Values of maximum zone-centre phonon frequency without LO shift, minimum optical phonon frequency, lattice parameter a and band gap for crystals of space group P-43m that contain oxygen

Below are 10 crystals of space group P-43m that contain oxygen with their maximum zone-centre phonon frequency without LO shift, minimum optical phonon frequency, lattice parameter a and band gap. All values were calculated with PBEsol using the unnamed code.

```json
[
  {"crystal": "Be4S3O", "max. phonon at Γ, no LO shift (cm⁻¹)": 702.51, "min. optical phonon at Γ (cm⁻¹)": 238.62, "a (Å)": 4.59, "band gap (eV)": 2.318},
  {"crystal": "Be4Se3O", "max. phonon at Γ, no LO shift (cm⁻¹)": 645.86, "min. optical phonon at Γ (cm⁻¹)": 144.09, "a (Å)": 4.81, "band gap (eV)": 1.448},
  {"crystal": "Hf3GeO8", "max. phonon at Γ, no LO shift (cm⁻¹)": 731.88, "min. optical phonon at Γ (cm⁻¹)": 107.66, "a (Å)": 5.02, "band gap (eV)": 4.332},
  {"crystal": "Hf3TiO8", "max. phonon at Γ, no LO shift (cm⁻¹)": 730.24, "min. optical phonon at Γ (cm⁻¹)": 102.05, "a (Å)": 5.03, "band gap (eV)": 3.453},
  {"crystal": "Be4Te3O", "max. phonon at Γ, no LO shift (cm⁻¹)": 553.02, "min. optical phonon at Γ (cm⁻¹)": 98.31, "a (Å)": 5.17, "band gap (eV)": 0.000},
  {"crystal": "BeCu3O4", "max. phonon at Γ, no LO shift (cm⁻¹)": 721.65, "min. optical phonon at Γ (cm⁻¹)": 55.43, "a (Å)": 4.28, "band gap (eV)": 0.000},
  {"crystal": "Au4SO", "max. phonon at Γ, no LO shift (cm⁻¹)": 540.57, "min. optical phonon at Γ (cm⁻¹)": 33.42, "a (Å)": 4.94, "band gap (eV)": 1.088},
  {"crystal": "Li4SO", "max. phonon at Γ, no LO shift (cm⁻¹)": 712.91, "min. optical phonon at Γ (cm⁻¹)": 16.55, "a (Å)": 4.67, "band gap (eV)": 2.636},
  {"crystal": "Cu4SeO", "max. phonon at Γ, no LO shift (cm⁻¹)": 601.80, "min. optical phonon at Γ (cm⁻¹)": -33.50, "a (Å)": 4.67, "band gap (eV)": 1.114},
  {"crystal": "ZrHf3O8", "max. phonon at Γ, no LO shift (cm⁻¹)": 713.89, "min. optical phonon at Γ (cm⁻¹)": -118.19, "a (Å)": 5.07, "band gap (eV)": 4.259}
]
```

Here the band gap falls steadily as one element moves down its group: Be4S3O 2.318 eV, Be4Se3O 1.448 eV, Be4Te3O 0.000 eV. There is a general tendency here: the band gap is mostly larger where the maximum zone-centre phonon frequency without LO shift is higher. Compare BeCu3O4 with Be4Se3O. Although the maximum zone-centre phonon frequency without LO shift of BeCu3O4 is higher (721.65 cm⁻¹ against 645.86 cm⁻¹), its band gap is smaller, at 0.000 eV against 1.448 eV. For the 3 crystals that contain hafnium, the mean band gap comes to 4.015 eV. The remaining crystals average 1.229 eV. Where you see a negative value in the phonon table, read it as an imaginary frequency. Any such mode tells us this form of the structure is not stable.